For 15 crystals that contain zinc, density and shear modulus as calculated with Stillinger-Weber using LAMMPS 22 Jul 2025.

| crystal | structure | density (g/cm³) | shear modulus (GPa) |
|---|---|---|---|
| Zn2CdHgSeS3 | Pm | 5.6 | 29 |
| Zn3HgTe3S | Pmm2 | 6.2 | 21 |
| Zn4TeSeS2 | Pmm2 | 4.8 | 30 |
| Zn2TeSe | Pmc2_1 | 5.5 | 32 |
| Zn2Cd4Se3S3 | Pm | 5.2 | 36 |
| Zn2Cd2TeSe2S | P2 | 5.4 | 31 |
| Zn4TeSe2S | Aem2 | 5.1 | 33 |
| Zn3Te2Se | C222_1 | 5.5 | 28 |
| ZnHg2Te3 | I-4m2 | 7.4 | 16 |
| ZnCd3SeS3 | Imm2 | 4.9 | 38 |
| Zn2Hg2TeSeS2 | Pm | 6.6 | 27 |
| Zn3CdSe2S2 | Fmm2 | 4.9 | 36 |
| Zn3CdHg2Se3S3 | Cm | 6.1 | 28 |
| ZnCdSe2 | R3m | 5.6 | 30 |
| Zn3CdTe3Se | Pmm2 | 5.7 | 23 |

Crystals with a higher shear modulus mostly have a lower density. For Zn2Cd4Se3S3 the shear modulus is higher than for Zn4TeSeS2 (36 GPa, 30 GPa), but the density is higher (5.2 g/cm³, 4.8 g/cm³). Shear modulus is highest for ZnCd3SeS3 (38 GPa) and lowest for ZnHg2Te3 (16 GPa). For the 5 crystals that contain mercury, the mean shear modulus is 24 GPa, compared with 32 GPa for the rest. The calculations leave open whether every crystal here can be made. Some are known only on paper.